# Computed defect formation energy and outward shift of the neighbours of niobium vacancies

This table collects calculated values of defect formation energy and outward shift of the neighbours for 10 niobium vacancies. The calculations used PBE as implemented in VASP.

| crystal | crystal structure | defect | defect formation energy (eV) | mean outward shift of neighbours (Å) |
|---|---|---|---|---|
| TaNbC | P3m1 | Nb vacancy, cell of 26 atoms | 4.790 | 0.1 |
| ZrHfNb2O8 | P422 | Nb vacancy, cell of 23 atoms | 2.336 | 0.5 |
| Nb3Os | Pm-3n | Nb vacancy, cell of 31 atoms | 3.466 | 0.0 |
| NbMn2Al | Heusler | Nb vacancy, cell of 31 atoms | 2.876 | -0.1 |
| NbWB4 | P-6m2 | Nb vacancy, cell of 47 atoms | 4.580 | 0.0 |
| Nb2WCN2 | P3m1 | Nb vacancy (next to 6 N), cell of 23 atoms | 3.592 | 0.1 |
| Ta2NbC3 | P-3m1 | Nb vacancy, cell of 23 atoms | 4.224 | 0.0 |
| Ta2NbN3 | Pmc2_1 | Nb vacancy, cell of 23 atoms | 4.188 | 0.1 |
| ZrNbCN | P4/mmm | Nb vacancy, cell of 31 atoms | 2.745 | 0.1 |
| NbVC2 | R-3m | Nb vacancy, cell of 27 atoms | 4.346 | 0.0 |

The outward shift of the neighbours and the defect formation energy show no clear relation in this table. Of all crystals in the table, the Nb vacancy in TaNbC has the highest defect formation energy, at 4.790 eV. The lowest defect formation energy belongs to the Nb vacancy in ZrHfNb2O8, at 2.336 eV. The 3 crystals that contain tantalum have a mean defect formation energy of 4.401 eV. The others average 3.420 eV. The defects are neutral. Their energies refer to atoms exchanged with the pure elements.